The following table gathers 11 crystals of three elements, together with their effective hole mass, effective electron mass and minimum direct gap as calculated at the PBE+rVV10L level in VASP 6.6.1. Before these calculations, all structures were relaxed with a different method, PBE+D3(BJ).

```
crystal   structure  hole mass (mₑ)  electron mass (mₑ)  minimum direct gap (eV)
AsPO4          Pnma           3.099               1.192                    4.854
ZnSnO2       P2_1/m           1.370               0.388                    1.466
WSeS            R3m           0.704               0.510                    1.811
HfPtS4         P2/m           0.576               0.456                    0.899
LiPO2          P3m1           0.509               1.197                    2.211
Al4Se3S        P3m1           0.451               0.477                    2.175
LiAsO2         P3m1           0.447               1.058                    2.302
GaInS2        P-6m2           0.344               0.159                    1.005
GaTlS2        P-6m2           0.231               0.082                    0.314
Ga3InSe4       P3m1           0.158               0.084                    0.495
Ga4TeSe3       P3m1           0.145               0.082                    0.446
```

Of all the crystals here, AsPO4 has the largest minimum direct gap (4.854 eV), while GaTlS2 has the smallest (0.314 eV). There is a general tendency in the table for the effective electron mass to increase as the minimum direct gap increases. Contrary to this tendency, AsPO4 has a larger minimum direct gap than LiPO2 (4.854 eV against 2.211 eV), while its effective electron mass is smaller (1.192 mₑ against 1.197 mₑ). A mean minimum direct gap of 2.708 eV is found for the 4 crystals that contain oxygen, against 1.021 eV for all the others. In minimum direct gap, LiPO2 and Al4Se3S hardly differ (2.211 eV against 2.175 eV). In effective electron mass, however, they do: 1.197 mₑ for LiPO2, 0.477 mₑ for Al4Se3S.